# Debye temperature, linear thermal expansion coefficient at 300 K and elastic constant C44 for a set of crystals that contain gallium

For 6 crystals that contain gallium, the Debye temperature, linear thermal expansion coefficient at 300 K and elastic constant C44 given below were obtained from PET-OMAD-S calculations carried out in UPET 0.3.1.

```
crystal,elastic Debye temperature (K),linear thermal expansion at 300 K (×10⁻⁶/K),C44 (GPa)
GaAlN2 (P-4m2),708,4,150
Ga4AsN3 (P-43m),466,4,89
Ga3InSb4 (P-43m),225,6,33
ScAlGaN3 (P3m1),803,9,121
Ga2S3 (R-3c),329,11,18
ScGa3 (Cu3Au type),322,19,37
```

The highest Debye temperature in the table belongs to ScAlGaN3 (803 K), the lowest Debye temperature to Ga3InSb4 (225 K). Elastic constant C44 and Debye temperature are positively correlated in this set: crystals whose elastic constant C44 is higher mostly have a higher Debye temperature.

GaAlN2 and ScAlGaN3 run counter to this tendency. With 150 GPa, GaAlN2 has a higher elastic constant C44 than ScAlGaN3 with 121 GPa, but a lower Debye temperature: 708 K compared with 803 K. Averaged over the 3 crystals that contain nitrogen, the Debye temperature is 659 K. For the remaining crystals the mean is 292 K.